Calculated minimum optical phonon frequency, mean nearest-neighbour distance and lattice parameter c of crystals of the WC type that contain silver

For 6 crystals of the WC type that contain silver we give the minimum optical phonon frequency, mean nearest-neighbour distance and lattice parameter c. All values were computed with PBEsol using VASP.

| crystal | min. optical phonon at Γ (cm⁻¹) | mean nearest-neighbour distance (Å) | c (Å) |
|---|---|---|---|
| NiAg | 100 | 2.6742 | 4.3593 |
| CuAg | 95 | 2.6900 | 4.3427 |
| AgRu | 90 | 2.6988 | 4.7270 |
| GaAg | 84 | 2.7673 | 4.3513 |
| AgSn | 67 | 2.9571 | 4.5147 |
| AgSb | 54 | 2.9803 | 4.5294 |

Ranking the crystals by mean nearest-neighbour distance gives the ranking by minimum optical phonon frequency turned upside down. The extremes of minimum optical phonon frequency are NiAg with 100 cm⁻¹ and AgSb with 54 cm⁻¹.